10 point defects in crystals that contain oxygen, gap between filled and empty levels, distance to the site's neighbours and change in volume per atom. All values calculated with PBEsol in VASP.

| crystal | crystal structure | defect | gap between filled and empty levels (eV) | mean distance to neighbours (Å) | change in volume (%) |
|---|---|---|---|---|---|
| Ga2O3 | R-3c | 8.33% As | 0.1 | 2.47 | 11.10 |
| La2SiO5 | P2_1/c | Sb-doped, cell of 32 atoms | 0.5 | 1.97 | 3.01 |
| Si2N2O | Cmc2_1 | Ga-doped, cell of 30 atoms | 0.0 | 1.86 | 2.48 |
| ScAlGa2O6 | R3 | In-doped, cell of 40 atoms | 3.8 | 2.14 | 2.18 |
| Si2GeO6 | C2 | 16.7% N | 0.7 | 1.77 | 0.99 |
| CsSbO3 | cubic perovskite | Sn-doped, cell of 40 atoms | 0.0 | 2.14 | 0.58 |
| Hf2TiVO8 | Cm | 12.5% N | 1.7 | 1.95 | 0.31 |
| La5LuO9 | Cm | 5.56% N | 0.3 | 2.45 | 0.30 |
| WSb2O6 | P-1 | N-doped, cell of 36 atoms | 0.0 | 1.80 | -0.51 |
| ZnIn4CdO8 | F-43m | Ga-doped, cell of 28 atoms | 1.1 | 2.04 | -2.33 |

Gap between filled and empty levels and change in volume per atom show no clear relation in this table.